# The density of states near the Fermi level, lattice parameter a and bulk modulus of crystals of the CsCl type

Using RPBE in SIESTA 5.4.2, the density of states near the Fermi level, lattice parameter a and bulk modulus were calculated for 7 crystals of the CsCl type, and these values make up the table below.

\begin{tabular}{lrrr}
\hline
crystal & DOS within 0.2 eV of the Fermi level (states/eV per atom) & a (Å) & bulk modulus (GPa) \\
\hline
ScCd & 1.1 & 3.5749 & 64.2 \\
ScAg & 0.9 & 3.4711 & 78.9 \\
ScAl & 0.4 & 3.4038 & 73.4 \\
ScCu & 0.7 & 3.2802 & 88.6 \\
AlRu & 0.8 & 3.0213 & 193.1 \\
FeCo & 0.6 & 2.8766 & 163.6 \\
AlCo & 0.5 & 2.8731 & 166.7 \\
\hline
\end{tabular}

In most cases, the crystals with a higher bulk modulus are the ones whose lattice parameter a is smaller, so the two properties tend to change in opposite directions. An example that breaks the trend is ScAg, whose bulk modulus of 78.9 GPa is higher than the 73.4 GPa of ScAl, but whose lattice parameter a of 3.4711 Å is larger than the 3.4038 Å of ScAl. At 3.5749 Å, the lattice parameter a of ScCd is the largest in the table, whereas AlCo has the smallest lattice parameter a, with 2.8731 Å.